### Crystals of two elements, calculated band gaps

Calculated band gaps for 7 crystals of two elements. Method PBE0+SOC, program unnamed. The mean atomic mass needs no calculation and is given from the formula.

```
crystal,mean atomic mass (u),band gap (eV)
YSb (rock salt),105.3,0.00
InN (wurtzite),64.4,1.28
TlI (CsCl type),165.6,1.94
BAs (zinc blende),42.9,2.75
BaS3 (P-42_1m),58.4,3.17
GeO2 (rutile),34.9,4.59
Ga2O3 (corundum),37.5,5.36
```

Ga2O3 has the largest band gap in the table, 5.36 eV. YSb has the smallest, 0.00 eV. Where the band gap is larger, the mean atomic mass is mostly lower. Exception: TlI has the larger band gap (1.94 eV vs 0.00 eV for YSb), but its mean atomic mass is higher (165.6 u vs 105.3 u).